### Table of band gap, ionisation energy and electron affinity for films that contain aluminium

The table below gives the band gap, ionisation energy and electron affinity for 6 films that contain aluminium, all of them calculated with optB86b-vdW in VASP 6.6.1. The structures used here had been relaxed with r2SCAN in advance.

```json
[
  {"crystal": "Al2BAsP2(100)", "crystal structure": "I-4m2", "film": "7.3 Å", "band gap (eV)": 0.170, "ionisation energy (eV)": 5.0, "electron affinity (eV)": 4.87},
  {"crystal": "AlGa2As3(11-20)", "crystal structure": "P3m1", "film": "10.0 Å", "band gap (eV)": 0.801, "ionisation energy (eV)": 5.2, "electron affinity (eV)": 4.38},
  {"crystal": "AlInP2(100)", "crystal structure": "P-4m2", "film": "14.0 Å", "band gap (eV)": 1.003, "ionisation energy (eV)": 5.4, "electron affinity (eV)": 4.42},
  {"crystal": "AlGaPN(11-20)", "crystal structure": "P3m1", "film": "7.0 Å", "band gap (eV)": 1.198, "ionisation energy (eV)": 5.4, "electron affinity (eV)": 4.20},
  {"crystal": "GaAlN2(11-20)", "crystal structure": "R3m", "film": "9.4 Å", "band gap (eV)": 2.016, "ionisation energy (eV)": 5.8, "electron affinity (eV)": 3.79},
  {"crystal": "AlN(10-10)", "crystal structure": "wurtzite", "film": "10.8 Å", "band gap (eV)": 2.630, "ionisation energy (eV)": 5.8, "electron affinity (eV)": 3.16}
]
```

At 4.87 eV, the electron affinity of Al2BAsP2(100) is the largest in the table. The smallest electron affinity, 3.16 eV, belongs to AlN(10-10). Crystals with a larger band gap tend to have a smaller electron affinity, although the trend is not strict. The trend breaks down for AlInP2(100) relative to AlGa2As3(11-20). Its band gap is larger, at 1.003 eV against 0.801 eV, but its electron affinity is larger, at 4.42 eV against 4.38 eV. Of the crystals in the table, 3 contain nitrogen. Their electron affinity averages 3.72 eV, against 4.56 eV for all others.